## Basal-plane Drude plasma energy, Fermi velocity, basal-plane product of resistivity and mean free path and density for a set of crystals that contain vanadium

In the following table, 7 crystals that contain vanadium are compared by their basal-plane Drude plasma energy, Fermi velocity, basal-plane product of resistivity and mean free path and density, each value calculated with PBEsol in GPAW 26.7.0.

```
crystal  structure  basal-plane Drude plasma energy (eV)  mean Fermi velocity (×10⁵ m/s)  basal-plane product of resistivity and mean free path (×10⁻¹⁶ Ω m²)  density (g/cm³)
TiVGe2      P4/mmm                                  2.99                           2.477                                                                 14.1             6.32
V2GaC          R3m                                  4.63                           3.233                                                                  9.5             6.53
TaVC2          R3m                                  4.38                           3.369                                                                 10.3             8.52
V3Mo        P4/mmm                                  7.30                           3.750                                                                  4.4             7.61
Nb2V        I4/mmm                                  7.73                           3.985                                                                  4.2             8.18
VMo2        I4/mmm                                  7.44                           6.879                                                                  7.4             9.27
VW2         I4/mmm                                  7.04                           7.046                                                                  8.4            15.73
```

In most cases, a crystal with a higher density also has a higher Fermi velocity. Against this trend, TaVC2 has a higher density than V3Mo (8.52 g/cm³ and 7.61 g/cm³), but a Fermi velocity that is lower, 3.369 ×10⁵ m/s as opposed to 3.750 ×10⁵ m/s. At one end of the range lies VW2, with a density of 15.73 g/cm³. At the other lies TiVGe2, with 6.32 g/cm³.